What follows are calculated effective hole mass and minimum direct gap for 19 crystals that contain phosphorus. I did the calculations in SIESTA at the PBE level. The structures themselves come from an earlier relaxation with PBEsol. Keep in mind that the mean atomic mass is not a computed result. It is fixed by the composition.

<table>
<tr><th>crystal</th><th>structure</th><th>mean atomic mass (u)</th><th>hole mass (mₑ)</th><th>minimum direct gap (eV)</th></tr>
<tr><td>AlIn4As3P2</td><td>C2</td><td>77.3</td><td>0.118</td><td>0.6</td></tr>
<tr><td>In7AsP6</td><td>Cm</td><td>76.0</td><td>0.122</td><td>0.6</td></tr>
<tr><td>SrIn2P2</td><td>P6_3/mmc</td><td>75.8</td><td>0.095</td><td>0.4</td></tr>
<tr><td>GaIn4P5</td><td>Imm2</td><td>68.4</td><td>0.163</td><td>0.9</td></tr>
<tr><td>AlGaSbP</td><td>R3m</td><td>62.4</td><td>0.158</td><td>0.5</td></tr>
<tr><td>Al3Ga2As4P</td><td>I-4m2</td><td>55.1</td><td>0.207</td><td>1.3</td></tr>
<tr><td>Ga5InP6</td><td>Cm</td><td>54.1</td><td>0.204</td><td>1.5</td></tr>
<tr><td>Ga7AsP6</td><td>Cm</td><td>53.5</td><td>0.201</td><td>1.7</td></tr>
<tr><td>AlGaInP3</td><td>P3m1</td><td>50.7</td><td>0.249</td><td>1.2</td></tr>
<tr><td>Ca4SbPO</td><td>I4mm</td><td>47.0</td><td>0.329</td><td>1.3</td></tr>
<tr><td>Al2Ga3AsP4</td><td>Cm</td><td>46.2</td><td>0.274</td><td>1.9</td></tr>
<tr><td>AlGa2P3</td><td>P3m1</td><td>43.2</td><td>0.251</td><td>2.0</td></tr>
<tr><td>LiHgPO4</td><td>Pnma</td><td>43.2</td><td>1.810</td><td>1.9</td></tr>
<tr><td>Ga2BP3</td><td>P3m1</td><td>40.5</td><td>0.245</td><td>0.9</td></tr>
<tr><td>Al7AsP6</td><td>Cm</td><td>32.1</td><td>0.335</td><td>1.8</td></tr>
<tr><td>Al8AsP7</td><td>Cm</td><td>31.7</td><td>0.310</td><td>0.7</td></tr>
<tr><td>Si3P4</td><td>P31c</td><td>29.7</td><td>1.462</td><td>0.8</td></tr>
<tr><td>Al5B2P7</td><td>Imm2</td><td>26.7</td><td>0.336</td><td>0.9</td></tr>
<tr><td>GaB2PN2</td><td>I-4m2</td><td>25.1</td><td>0.344</td><td>1.0</td></tr>
</table>

There is a loose tendency for crystals with a larger effective hole mass to have a lower mean atomic mass. One case that goes against this is Ca4SbPO and Ga2BP3: Ca4SbPO has the larger effective hole mass of the two (0.329 mₑ against 0.245 mₑ), yet its mean atomic mass of 47.0 u is higher than the 40.5 u of Ga2BP3. A further case is LiHgPO4 compared with Al8AsP7. With 1.810 mₑ against 0.310 mₑ, LiHgPO4 has a larger effective hole mass, though its mean atomic mass is higher, at 43.2 u for LiHgPO4 and 31.7 u for Al8AsP7. The effective hole mass goes down with each heavier member of the group: Al7AsP6 0.335 mₑ, Ga7AsP6 0.201 mₑ, In7AsP6 0.122 mₑ. I get the largest effective hole mass for LiHgPO4 (1.810 mₑ) and the smallest effective hole mass for SrIn2P2 (0.095 mₑ). One caveat: calculations of this sort cannot confirm that every crystal here can be made, and some are only known on paper.